Crystals that contain palladium: Debye temperature, Poisson's ratio, maximum zone-centre phonon frequency without LO shift and shear modulus

Here we collect 8 crystals that contain palladium together with their Debye temperature, Poisson's ratio, maximum zone-centre phonon frequency without LO shift and shear modulus. Every value was calculated with EAM, using LAMMPS 22 Jul 2025.

| crystal | structure | elastic Debye temperature (K) | Poisson's ratio | max. phonon at Γ, no LO shift (cm⁻¹) | shear modulus (GPa) |
|---|---|---|---|---|---|
| Fe5Pd | P-3m1 | 314.1 | 0.35 | 251.98 | 40.51 |
| NiPd | Pmmn | 291.3 | 0.37 | 253.75 | 43.73 |
| Ni2Pd | P-3m1 | 334.0 | 0.34 | 259.01 | 53.37 |
| Ni3Pd | Imm2 | 348.7 | 0.33 | 289.57 | 55.68 |
| Co3Pd | C2/m | 352.4 | 0.35 | 282.67 | 56.43 |
| Pd2Pt3 | C2/m | 261.7 | 0.39 | 193.44 | 65.23 |
| FeNi6Pd | P4/mmm | 394.6 | 0.32 | 299.92 | 66.23 |
| Fe6CoPd | Amm2 | 423.0 | 0.32 | 313.33 | 73.10 |

If we compare two crystals, the one with the higher Debye temperature will in most cases also have the higher maximum zone-centre phonon frequency without LO shift. One exception: Fe5Pd has a higher Debye temperature than NiPd (314.1 K against 291.3 K), while its maximum zone-centre phonon frequency without LO shift is lower (251.98 cm⁻¹ against 253.75 cm⁻¹).